# Calculated minimum direct gaps of crystals of space group I-42d

The table below lists the minimum direct gaps of 18 crystals of space group I-42d, calculated with HSE06 in VASP. The geometries were not relaxed in these calculations but taken from an earlier relaxation with PBEsol. The mean atomic mass is derived from the formula alone and does not come from the calculations.

\begin{tabular}{lrr}
\hline
crystal & mean atomic mass (u) & minimum direct gap (eV) \\
\hline
SiO2 & 20.0 & 7.61 \\
Mg2GeO4 & 26.5 & 5.17 \\
CdCN2 & 38.1 & 4.21 \\
GeS2 & 45.6 & 3.79 \\
MgZnO2 & 30.4 & 3.72 \\
TiZnN2 & 35.3 & 3.72 \\
TiCdN2 & 47.1 & 3.69 \\
AlAgS2 & 49.7 & 3.13 \\
ZrS2 & 51.8 & 3.13 \\
AlCuS2 & 38.7 & 3.12 \\
SnS2 & 60.9 & 2.90 \\
Cd2GeO4 & 51.6 & 2.70 \\
TiS2 & 37.3 & 2.59 \\
AlCuTe2 & 86.4 & 2.12 \\
ZnCdTe2 & 108.2 & 1.88 \\
CdSiAs2 & 72.6 & 1.49 \\
ZnGeAs2 & 72.0 & 1.05 \\
ZnSnAs2 & 83.5 & 0.74 \\
\hline
\end{tabular}

Crystals with a higher mean atomic mass tend to have a smaller minimum direct gap. AlAgS2 and TiS2 run against this tendency. AlAgS2 has the higher mean atomic mass of the two (49.7 u against 37.3 u), yet its minimum direct gap is larger (3.13 eV against 2.59 eV). Likewise, AlCuTe2 does not follow the tendency when set beside ZnGeAs2. Its mean atomic mass is higher (86.4 u against 72.0 u for ZnGeAs2), and yet its minimum direct gap (2.12 eV) is larger than that of ZnGeAs2 (1.05 eV). SiO2 shows the largest minimum direct gap, 7.61 eV, whereas ZnSnAs2 shows the smallest, 0.74 eV. Averaged over the 3 crystals that contain arsenic, the minimum direct gap is 1.09 eV. For the others the average is 3.57 eV.